The table covers 7 crystals of space group R3m. Its columns give the mean nearest-neighbour distance, elastic constant C44 and elastic constant C33, computed with PBE in the unnamed plane-wave code. Calculations like these do not tell us whether every crystal here can be made. Some exist only on paper.

```
crystal     mean nearest-neighbour distance (Å)  C44 (GPa)  C33 (GPa)
TiTa2NbC4                                 2.214      231.5        532
V2MnCoAs2                                 2.359       80.9        298
Ti2AlNi2P                                 2.392       76.0        264
V2MnCoSb2                                 2.471       70.3        230
AlBSb2                                    2.405       36.3        154
Li4CuAgSb2                                2.769       23.1        120
AlInBiAs                                  2.608       20.1         84
```

The mean nearest-neighbour distance ranges from 2.214 Å for TiTa2NbC4 to 2.769 Å for Li4CuAgSb2. Compare the elastic constant C44 with the mean nearest-neighbour distance. In most cases the crystal whose elastic constant C44 is higher has the smaller mean nearest-neighbour distance. V2MnCoSb2 and AlBSb2 break the pattern. With 70.3 GPa against 36.3 GPa, V2MnCoSb2 has the higher elastic constant C44. Its mean nearest-neighbour distance of 2.471 Å is larger than the 2.405 Å of AlBSb2.